This table records the calculated electron affinity and ionisation energy for 10 films that contain germanium. All calculations were done with PBEsol in SIESTA. The geometries came from an earlier relaxation with r2SCAN.

```
crystal	crystal structure	film	electron affinity (eV)	ionisation energy (eV)
GeO2(100)	rutile	8.9 Å	6.1	8.22
ZrSiGe2O8(100)	Cmmm	9.3 Å	5.9	6.89
Li2GePbS4(100)	I-42m	6.5 Å	4.2	6.15
Cu2GeS3(100)	Imm2	9.4 Å	4.9	5.28
Si2Ge3Sn(11-20)	P3m1	4.1 Å, H-capped	2.8	4.92
Cu2GeSe3(100)	Imm2	4.0 Å	4.1	4.88
Sc2GeTe4(100)	I-4m2	8.7 Å	4.1	4.68
GeSn(10-10)	wurtzite	7.5 Å, H-capped	3.5	4.41
Ge3Sn(11-20)	R3m	8.3 Å, H-capped	3.5	4.33
HfNiGe(110)	half-Heusler	12.3 Å	3.8	3.84
```

Crystals with a larger electron affinity mostly had a higher ionisation energy as well. The tendency did not hold for HfNiGe(110) and Si2Ge3Sn(11-20). Although the electron affinity of HfNiGe(110) was larger (3.8 eV, compared with 2.8 eV), its ionisation energy came out lower (3.84 eV, compared with 4.92 eV). Averaged over the 3 crystals that contain tin, the electron affinity was 3.3 eV. For the other crystals, the mean was 4.7 eV.